For 10 crystals that contain magnesium, the mean nearest-neighbour distance and band gap below were calculated with PBEsol in VASP.

| crystal | mean nearest-neighbour distance (Å) | band gap (eV) |
|---|---|---|
| Na2MgSn (P6_3/mmc) | 3.0898 | 0.000 |
| MgCd4Ag5 (P4/mmm) | 2.8580 | 0.000 |
| MgSb2 (I4/mcm) | 2.9183 | 0.000 |
| Mg3Al (P6_3/mmc) | 3.0413 | 0.000 |
| MgPb (R-3m) | 3.1476 | 0.000 |
| MgCdTeS (Cm) | 2.5566 | 1.169 |
| KMgAs (P4/nmm) | 2.9558 | 1.203 |
| MgC2 (I4/mmm) | 1.5675 | 1.313 |
| Mg3Te2S (P3m1) | 2.6113 | 1.601 |
| Mg4TeSe2S (Pmm2) | 2.5625 | 1.717 |

The mean nearest-neighbour distance tends to be smaller where the band gap is larger. KMgAs runs against this: its band gap is larger than that of MgCd4Ag5 (1.203 eV against 0.000 eV), but its mean nearest-neighbour distance is larger (2.9558 Å against 2.8580 Å). The mean nearest-neighbour distance is largest for MgPb (3.1476 Å) and smallest for MgC2 (1.5675 Å).

As is usual for PBEsol, the calculated band gaps are expected to be smaller than measured ones.